# The density of states near the Fermi level and Fermi velocity of crystals of two elements

Here are 11 crystals of two elements, each with its density of states near the Fermi level and Fermi velocity as calculated by HSE06. The calculations were run in VASP 6.6.1. The crystal structures used here had been relaxed beforehand with a different method, r2SCAN.

```
crystal     structure  DOS within 0.2 eV of the Fermi level (states/eV per atom)  mean Fermi velocity (×10⁵ m/s)
Al2Ir    antifluorite                                                      0.357                           10.11
HgSe        rock salt                                                      0.400                            6.63
InAg3      Cu3Au type                                                      0.249                           14.62
CrIr           P4/mmm                                                      0.428                            7.90
PtS          wurtzite                                                      0.622                            5.71
Ta3Ru          P4/mmm                                                      0.277                            8.07
PtRu          WC type                                                      0.915                            4.91
NbAu2          P6/mmm                                                      0.215                            8.59
AlMo             Cmmm                                                      0.373                            9.59
NbNi3          I4/mmm                                                      0.271                            6.23
AuPt3            Cmmm                                                      0.714                            6.19
```

- Crystals with a higher density of states near the Fermi level tend to have a lower Fermi velocity.
- The tendency does not hold everywhere. Compared with NbNi3, AlMo has a higher density of states near the Fermi level (0.373 states/eV per atom against 0.271 states/eV per atom) but a higher Fermi velocity (9.59 ×10⁵ m/s against 6.23 ×10⁵ m/s).
- The highest density of states near the Fermi level belongs to PtRu (0.915 states/eV per atom), while NbAu2 has the lowest (0.215 states/eV per atom).
- If we separate the 3 crystals that contain platinum from the rest, the mean density of states near the Fermi level comes to 0.750 states/eV per atom for that group and 0.321 states/eV per atom for the others.